Calculations with PBEsol in VASP gave the density and refractive index of 12 crystals of space group C2, which are listed in the table.

\begin{tabular}{lrr}
\hline
crystal & density (g/cm³) & long-wavelength refractive index \\
\hline
NaLi3Al4O8 & 2.62 & 1.65 \\
Si3GeO8 & 2.67 & 1.55 \\
Zr2HfO6 & 3.40 & 1.67 \\
SiSnSe2S2 & 3.87 & 2.60 \\
AlB2BiO6 & 4.17 & 1.75 \\
YInSi2O7 & 4.50 & 1.84 \\
Rb2NaTi2AgO6 & 4.55 & 2.00 \\
Cs3RbO4 & 4.64 & 1.78 \\
LuScSi2O7 & 4.93 & 1.86 \\
K2GePbO4 & 4.99 & 1.96 \\
TiSn2O6 & 5.48 & 2.08 \\
HfSi3Ge2N8 & 5.67 & 2.41 \\
\hline
\end{tabular}

SiSnSe2S2 had the highest refractive index, at 2.60, and Si3GeO8 the lowest, at 1.55. The refractive index mostly rose with the density across the table. Against this, LuScSi2O7 had a higher density than SiSnSe2S2 (4.93 g/cm³ and 3.87 g/cm³), while its refractive index was lower (1.86 and 2.60).